In this section I turn to 7 crystals of space group Pnnm. Their lattice parameter b, lattice parameter c and mean nearest-neighbour distance, as listed below, come from calculations with r2SCAN+SOC that I carried out in the unnamed code.

| crystal | b (Å) | c (Å) | mean nearest-neighbour distance (Å) |
|---|---|---|---|
| W2C | 5.271 | 3.018 | 2.11 |
| Ti2CN | 5.166 | 2.977 | 2.13 |
| FeS2 | 5.401 | 3.379 | 2.22 |
| Hf2CN | 5.510 | 3.186 | 2.28 |
| Zr2CN | 5.596 | 3.232 | 2.31 |
| FeSe2 | 5.760 | 3.583 | 2.36 |
| FeTe2 | 6.249 | 3.879 | 2.55 |

Of the crystals in the table, FeTe2 has the largest mean nearest-neighbour distance, 2.55 Å, and W2C the smallest, 2.11 Å. There is a tendency, though not a strict one, for the lattice parameter b to increase with the mean nearest-neighbour distance. I note an exception in Ti2CN and W2C. Although Ti2CN has a larger mean nearest-neighbour distance (2.13 Å) than W2C (2.11 Å), its lattice parameter b of 5.166 Å is smaller than the 5.271 Å found for W2C. Going down the group in the series FeS2 2.22 Å, FeSe2 2.36 Å, FeTe2 2.55 Å, I find that the mean nearest-neighbour distance increases at every step.